Calculated values of gap between filled and empty levels, outward shift of the neighbours, maximum shift of a host atom and defect formation energy are given below for 9 tellurium vacancies. All were obtained with PBEsol using VASP 6.6.1.

\begin{tabular}{lrrrrrr}
\hline
crystal & crystal structure & defect & gap between filled and empty levels (eV) & mean outward shift of neighbours (Å) & max. shift of a host atom (Å) & defect formation energy (eV) \\
\hline
Be2Hg5Te7 & R3m & Te vacancy (site 1 of 7), cell of 41 atoms & 0.00 & 0.0 & 3.64 & 1.36 \\
Mg3CdTeS3 & P3m1 & Te vacancy, cell of 31 atoms & 0.72 & -0.1 & 0.94 & 2.46 \\
SnPbTe2 & Cmmm & Te vacancy (next to 2 Pb and 4 Sn), −1\% biaxial strain in the (110) plane, cell of 31 atoms & 0.00 & -0.1 & 0.27 & 2.06 \\
Zn2TeSe & P-4m2 & Te vacancy, cell of 31 atoms & 1.33 & -0.2 & 0.83 & 2.84 \\
MgZn2Te3 & P-4m2 & Te vacancy (site 1 of 4), cell of 23 atoms & 1.26 & -0.3 & 1.03 & 2.85 \\
CaMg5Te6 & Cm & Te vacancy (site 2 of 6), cell of 23 atoms & 0.91 & -0.4 & 0.59 & 3.27 \\
ZnCd3Te4 & P-43m & Te vacancy, cell of 31 atoms & 1.26 & -0.4 & 0.78 & 2.40 \\
Zn2HgTe2Se & P3m1 & Te vacancy (next to 3 Hg and 1 Zn), cell of 23 atoms & 0.18 & -0.4 & 0.72 & 1.21 \\
MgZn2Cd3Te6 & P3m1 & Te vacancy (site 6 of 6), cell of 35 atoms & 0.70 & -0.5 & 1.05 & 2.80 \\
\hline
\end{tabular}

The values in the table give no indication of a clear link between the maximum shift of a host atom and the outward shift of the neighbours. Of all entries, the maximum shift of a host atom is largest for the Te vacancy in Be2Hg5Te7 (3.64 Å) and smallest for the Te vacancy in SnPbTe2 (0.27 Å).

The defects are taken as neutral, and their energies refer to atoms exchanged with the pure elements.